## Crystals that contain sulfur: calculated band gaps

We calculated the band gaps of 15 crystals that contain sulfur with AM05, using ABINIT, and collect the results in the table below. The crystal structures used in these calculations had been relaxed beforehand with PBEsol. The mean atomic mass is included for reference and is fixed by the formula, independent of the calculations.

```
crystal              mean atomic mass (u)  band gap (eV)
GeBi2S4 (I-4m2)                      88.4           0.00
MgPbSeS (P3m1)                       85.6           1.09
Ag2S (antifluorite)                  82.6           0.00
InS (Pnnm)                           73.4           0.85
ZnCd2S3 (Cmc2_1)                     64.4           1.44
Sc2ZrAs2SeS (Pmmm)                   63.1           0.00
Sc2ZrAs2S2 (Pmmm)                    56.4           0.00
AlInS2 (Pmn2_1)                      51.5           1.70
Mg4TeSeS2 (P3m1)                     46.0           1.49
Sc2GeS4 (I-4m2)                      41.5           0.22
Mg2SeS (P4/mmm)                      39.9           2.15
Na4SeS (P4/mmm)                      33.8           2.31
AlS (Pnnm)                           29.5           1.81
Na2S (antifluorite)                  26.0           2.58
Li2S (antifluorite)                  15.3           3.31
```

Averaged over the 3 crystals that contain scandium, the band gap is 0.07 eV, against 1.56 eV for the others. For the majority of entries, a crystal whose mean atomic mass is higher than that of another has a smaller band gap. Comparing MgPbSeS and Sc2ZrAs2S2 shows a deviation from this behaviour, since MgPbSeS combines a higher mean atomic mass (85.6 u against 56.4 u) with a band gap that is larger (1.09 eV against 0.00 eV). The band gaps reported here were obtained with AM05, which usually underestimates measured values.